Defect formation energy, outward shift of the neighbours, maximum shift of a host atom and density of states near the Fermi level of point defects in crystals that contain germanium, calculated values

Using the unnamed code with PBE, the defect formation energy, outward shift of the neighbours, maximum shift of a host atom and density of states near the Fermi level were calculated for 10 point defects in crystals that contain germanium, and the results are collected below.

| crystal | crystal structure | defect | defect formation energy (eV) | mean outward shift of neighbours (Å) | max. shift of a host atom (Å) | DOS within 0.4 eV of the Fermi level (states/eV per atom) |
|---|---|---|---|---|---|---|
| WMoSi2Ge2 | Cmmm | W vacancy, cell of 35 atoms | 2.0 | -0.05 | 0.09 | 0.17 |
| Ge7Sn | Amm2 | Ge vacancy (site 3 of 5), cell of 31 atoms | 1.3 | -0.60 | 2.16 | 0.19 |
| TiSiGe | C2/c | Ti vacancy, cell of 35 atoms | 3.3 | -0.04 | 0.19 | 0.44 |
| SiGe4Sn3 | P3m1 | Ge vacancy (site 2 of 4), cell of 31 atoms | 1.4 | -0.36 | 0.60 | 0.23 |
| WMoSi3Ge | Amm2 | Ge vacancy, cell of 35 atoms | 1.9 | -0.07 | 0.20 | 0.31 |
| TiPdGe | P-62m | Ti vacancy, cell of 26 atoms | 2.2 | 0.01 | 0.54 | 0.67 |
| VWSi2Ge2 | Amm2 | Si-on-W antisite, cell of 36 atoms | 3.4 | 0.04 | 0.06 | 0.35 |
| Si5Ge3Sn6 | Cm | Si vacancy (next to 1 Ge and 3 Si), cell of 27 atoms | 1.6 | -0.54 | 2.23 | 0.27 |
| GeSn | Pmma | Sn vacancy, cell of 31 atoms | 1.6 | -0.47 | 0.59 | 0.27 |
| Si4GeSn3 | Cm | Sn-on-Ge antisite, cell of 32 atoms | 0.1 | 0.14 | 0.14 | 0.07 |

Of all entries, the density of states near the Fermi level is highest for the Ti vacancy in TiPdGe, at 0.67 states/eV per atom, and lowest for the Sn-on-Ge antisite in Si4GeSn3, at 0.07 states/eV per atom. In general, the density of states near the Fermi level is higher where the defect formation energy is higher, although the trend is not strict. The tendency does not hold for the W vacancy in WMoSi2Ge2 compared with the Si vacancy in Si5Ge3Sn6. Although the defect formation energy of the W vacancy in WMoSi2Ge2 is higher, 2.0 eV as opposed to 1.6 eV, its density of states near the Fermi level of 0.17 states/eV per atom is lower than the 0.27 states/eV per atom of the Si vacancy in Si5Ge3Sn6. Of the crystals listed, 5 contain tin. Their mean density of states near the Fermi level is 0.21 states/eV per atom, while that of the others is 0.39 states/eV per atom. All defects are neutral, and their energies refer to atoms exchanged with the pure elements.